For 10 crystals of four elements, density of states near the Fermi level and volume per atom were computed at the rev-vdW-DF2 level using CP2K 2026.2 and are summarized in the table.

| crystal | structure | DOS within 0.2 eV of the Fermi level (states/eV per atom) | volume per atom (Å³) |
|---|---|---|---|
| HfReTe2S2 | P3m1 | 0.8 | 23.7 |
| NbWTe2S2 | Cm | 0.7 | 22.4 |
| NbWTe2Se2 | P-6m2 | 0.6 | 24.3 |
| TaMoTe2S2 | P3m1 | 0.6 | 22.5 |
| ZrHfTa2Si4 | Pmm2 | 0.5 | 17.0 |
| InBPN | P3m1 | 0.3 | 14.0 |
| AlBTeC | P3m1 | 0.3 | 15.5 |
| HfTaSnS6 | P3m1 | 0.3 | 21.4 |
| AlBPN | P3m1 | 0.2 | 12.4 |
| HfWSe2S2 | P3m1 | 0.2 | 21.3 |

Among the listed crystals, volume per atom is largest for NbWTe2Se2 (24.3 Å³) and smallest for AlBPN (12.4 Å³). Crystals with a larger volume per atom tend to have a higher density of states near the Fermi level. HfWSe2S2 deviates from this trend: its volume per atom (21.3 Å³) exceeds that of InBPN (14.0 Å³), yet its density of states near the Fermi level (0.2 states/eV per atom) is lower than that of InBPN (0.3 states/eV per atom). Crystals that contain boron (3 in total) show a mean volume per atom of 14.0 Å³, compared with 21.8 Å³ for the others.